Basal-plane phonon-limited resistivity at 300 K and density, crystals of space group P4/mmm

Entries: 15 crystals of space group P4/mmm. For each, basal-plane phonon-limited resistivity at 300 K and density as calculated with PBEsol (unnamed code).

```
crystal,basal-plane phonon-limited resistivity at 300 K (μΩ cm),density (g/cm³)
HfTiCN,15,9.73
InAu2Pd,11,14.99
Ta5Mo3,8,14.90
TiAl2Co,16,4.95
TiAlMo2,46,7.21
Al2Mo,19,4.44
V3W,15,10.26
TaW3,4,18.90
AlNi5As,14,7.98
HfTi3N4,20,7.91
Ti2TaAl5,18,5.42
TaMo3,4,12.29
VMo7,6,9.98
TaW2Mo3,4,14.68
TaAu3,9,18.84
```

- In most rows a higher density goes with a lower basal-plane phonon-limited resistivity at 300 K.
- TaAu3 vs TaMo3: the density of TaAu3 is higher (18.84 g/cm³ vs 12.29 g/cm³), its basal-plane phonon-limited resistivity at 300 K higher (9 μΩ cm vs 4 μΩ cm). Contrary to the trend.
- InAu2Pd against VMo7 is a further case. The density of InAu2Pd is higher (14.99 g/cm³ against 9.98 g/cm³), while its basal-plane phonon-limited resistivity at 300 K, at 11 μΩ cm, is higher than the 6 μΩ cm found for VMo7.
- Averaged over the 5 crystals that contain aluminium, the density is 6.00 g/cm³. Over the rest it is 13.25 g/cm³.
- The highest density belongs to TaW3 (18.90 g/cm³) and the lowest to Al2Mo (4.44 g/cm³).